Calculations with r2SCAN+D4 in the unnamed plane-wave code gave the gap between filled and empty levels, distance to the site's neighbours, change in volume per atom and substitution energy of the 9 point defects in crystals that contain selenium listed here.

| crystal | crystal structure | defect | gap between filled and empty levels (eV) | mean distance to neighbours (Å) | change in volume (%) | substitution energy (eV) |
|---|---|---|---|---|---|---|
| Cd2TeSe | R3m | Sb-doped, −1.2% biaxial strain in the (0001) plane, cell of 28 atoms | 0.000 | 2.7430 | 0.4 | 1.8 |
| Zn7TeSe2S4 | R3m | In-doped, cell of 42 atoms | 0.000 | 2.6978 | 2.1 | 1.9 |
| InCuSiSe4 | I-4 | Ga-doped, cell of 35 atoms | 0.000 | 2.4079 | 0.1 | 0.2 |
| Ga2CuAsSe2 | I-4m2 | Br-doped, cell of 30 atoms | 0.000 | 2.6594 | 2.0 | 1.1 |
| Sr5TeSe4 | I4/m | Sb-doped, cell of 40 atoms | 0.425 | 3.2856 | 1.2 | 3.5 |
| ZnInAsSe | R3m | Cd-doped, cell of 28 atoms | 0.643 | 2.6735 | 1.4 | 0.0 |
| GaSe | P-6m2 | Li-doped, cell of 32 atoms | 0.667 | 2.6128 | 0.7 | 0.7 |
| In2SeS2 | I4_1md | Po-doped, cell of 40 atoms | 1.895 | 2.8777 | 2.1 | 1.0 |
| BaAl2Se2S2 | Cccm | O-doped, cell of 28 atoms | 3.771 | 1.7766 | −2.3 | −1.9 |

The calculated substitution energy was highest for Sb-doped Sr5TeSe4 (3.5 eV) and lowest for O-doped BaAl2Se2S2 (−1.9 eV). Crystals with a larger distance to the site's neighbours mostly had a higher substitution energy as well. Against this tendency, the substitution energy of Cd-doped ZnInAsSe (0.0 eV) was lower than that of Li-doped GaSe (0.7 eV), even though its distance to the site's neighbours was larger (2.6735 Å against 2.6128 Å). The defects were neutral, and their energies were for atoms exchanged with the pure elements.